The table lists the ionisation energy and minimum direct gap of 15 films with (11-20) faces, all calculated with HSE06 in the unnamed code. Structures used here come from earlier relaxations with PBEsol.

| crystal | crystal structure | film | ionisation energy (eV) | minimum direct gap (eV) |
|---|---|---|---|---|
| Al2GaSb3(11-20) | P3m1 | 10.9 Å | 5.122 | 1.40 |
| MgPbO3(11-20) | R3c | 10.8 Å | 7.965 | 2.07 |
| Al2SbP(11-20) | R3m | 10.3 Å | 5.356 | 1.41 |
| Y2ScGaN4(11-20) | R3m | 8.2 Å | 3.541 | 1.67 |
| CdHgTeS(11-20) | R3m | 6.5 Å | 5.839 | 1.79 |
| ZnHgTeSe(11-20) | R3m | 6.5 Å | 5.747 | 1.80 |
| AlGa2SbAs2(11-20) | P3m1 | 8.2 Å | 5.293 | 1.83 |
| MgZnCdP2(11-20) | – | 8 Å, Cd at the surface | 4.623 | 1.01 |
| AlInSbAs(11-20) | P3m1 | 6.5 Å | 5.457 | 1.63 |
| BaNiF6(11-20) | – | 11 Å, F at the surface | 10.541 | 3.69 |
| SrCdSnH2(11-20) | P3m1 | 7.1 Å | 4.603 | 1.11 |
| B2PN(11-20) | P3m1 | 7.2 Å | 5.308 | 1.97 |
| Cd2H2BrClO2(11-20) | P3m1 | 3.7 Å | 8.348 | 4.81 |
| HfTiCo2Sb2(11-20) | R3m | 6.3 Å | 4.299 | 0.52 |
| ZnHgSeS(11-20) | P3m1 | 10.1 Å | 6.048 | 1.93 |

Of all entries, Cd2H2BrClO2(11-20) has the largest minimum direct gap, 4.81 eV, and HfTiCo2Sb2(11-20) the smallest, 0.52 eV. In most pairs of crystals, the one with the larger minimum direct gap also has the higher ionisation energy. Compare B2PN(11-20) and CdHgTeS(11-20): the minimum direct gap is 1.97 eV for B2PN(11-20) and 1.79 eV for CdHgTeS(11-20), while the ionisation energy is 5.308 eV and 5.839 eV. Against the tendency, the ionisation energy of B2PN(11-20) is lower. Another exception appears for Y2ScGaN4(11-20) and Al2GaSb3(11-20). The minimum direct gap of Y2ScGaN4(11-20) is larger (1.67 eV against 1.40 eV), while its ionisation energy of 3.541 eV is lower than the 5.122 eV of Al2GaSb3(11-20).